Calculations with SevenNet-l3i5, performed in SevenNet, provide the Debye temperature and formation energy of the 8 crystals of space group Cm tabulated below.

```
crystal,elastic Debye temperature (K),formation energy (eV/atom)
CoCu,400.06,0.08
Si5Ge6Sn,330.12,0.04
ZnNiAgPd,269.39,-0.08
GaNiAgPd,204.47,-0.14
Cu2GeSe3,199.93,-0.21
InPtRuSb,187.26,-0.24
ZrHfPb2O6,333.60,-2.50
ScAlO3,648.05,-3.14
```

Comparing the columns for formation energy and Debye temperature reveals no consistent trend. Among the entries, CoCu has the highest formation energy, at 0.08 eV/atom, and ScAlO3 has the lowest formation energy, at −3.14 eV/atom.